Maximum shift of a host atom and outward shift of the neighbours computed for point defects in crystals that contain oxygen

What follows is a table of maximum shift of a host atom and outward shift of the neighbours for 9 point defects in crystals that contain oxygen, computed with MACE-MPA-0+D3(BJ) in MACE.

\begin{tabular}{lrrrr}
\hline
crystal & crystal structure & defect & max. shift of a host atom (Å) & mean outward shift of neighbours (Å) \\
\hline
MgZnO2 & R3m & O vacancy (next to 3 Mg and 1 Zn), cell of 27 atoms & 0.37 & -0.111 \\
AlGaO3 & R32 & O vacancy (site 2 of 2), cell of 39 atoms & 0.37 & -0.106 \\
GeSnO4 & P-42\_1m & Sn vacancy, cell of 23 atoms & 0.07 & 0.046 \\
NaCoO2 & R-3m & O vacancy, cell of 27 atoms & 0.17 & 0.076 \\
K3TaNb2O9 & P4mm & O vacancy (site 3 of 6), cell of 29 atoms & 0.11 & 0.078 \\
LaYAl2O6 & R32 & O vacancy (5-fold site), cell of 39 atoms & 0.36 & 0.078 \\
MgZn2O3 & Cm & Zn vacancy (site 1 of 4), cell of 35 atoms & 0.38 & 0.171 \\
SnSiO4 & Cmmm & Si vacancy, cell of 23 atoms & 0.32 & 0.181 \\
ZrHf3O8 & I-42m & Hf vacancy (site 1 of 2), cell of 23 atoms & 0.26 & 0.242 \\
\hline
\end{tabular}

The Zn vacancy in MgZn2O3 has the largest maximum shift of a host atom in the table, at 0.38 Å. The smallest maximum shift of a host atom belongs to the Sn vacancy in GeSnO4, at 0.07 Å. If you sort the crystals by outward shift of the neighbours, the maximum shift of a host atom jumps around without any clear trend.